This table holds calculated density and mean nearest-neighbour distance for 8 crystals of four elements. The method is PBEsol, and the program is VASP.

```
crystal,structure,density (g/cm³),mean nearest-neighbour distance (Å)
MnCo2NiPd12,I4/mmm,11.321,2.66
ZnSnSbAs,P-4,5.646,2.57
AlFeBi2O6,R3,8.451,2.00
Ga6As4PN,Pm,5.269,2.27
K2AgWF6,Fm-3m,4.623,2.28
SiGe2Sn3C2,P3m1,5.908,2.20
TaNb2GeO8,Pmm2,7.475,2.05
GaInCu2O4,P-3m1,6.338,1.90
```

The mean nearest-neighbour distance ranges from 1.90 Å for GaInCu2O4 up to 2.66 Å for MnCo2NiPd12. Sorting by mean nearest-neighbour distance does not bring the density into any clear order.